## Crystals that contain niobium, effective hole mass and minimum direct gap

Below are 6 crystals that contain niobium with their effective hole mass and minimum direct gap. I computed every value in SIESTA 5.4.2 at the WC level. The geometries were relaxed with r2SCAN in a separate step before I ran these calculations.

```
crystal        structure  hole mass (mₑ)  minimum direct gap (eV)
Nb2O5               Pbam            4.00                      2.5
Ba3MgNb2O9         P-3m1            1.22                      2.9
ScNbPb2O6           Amm2            0.60                      2.7
NbRhPb      half-Heusler            0.42                      1.0
NbRhGe      half-Heusler            0.40                      1.0
NbRhSi      half-Heusler            0.39                      0.8
```

I find the largest minimum direct gap for Ba3MgNb2O9 (2.9 eV) and the smallest minimum direct gap for NbRhSi (0.8 eV). Most crystals with a larger minimum direct gap also come out with a larger effective hole mass. This does not hold for Ba3MgNb2O9 and Nb2O5: Ba3MgNb2O9 has the larger minimum direct gap of the two, 2.9 eV against 2.5 eV, and still the smaller effective hole mass, 1.22 mₑ against 4.00 mₑ. For the 3 crystals that contain oxygen, the minimum direct gap averages 2.7 eV, against 0.9 eV for the remaining ones.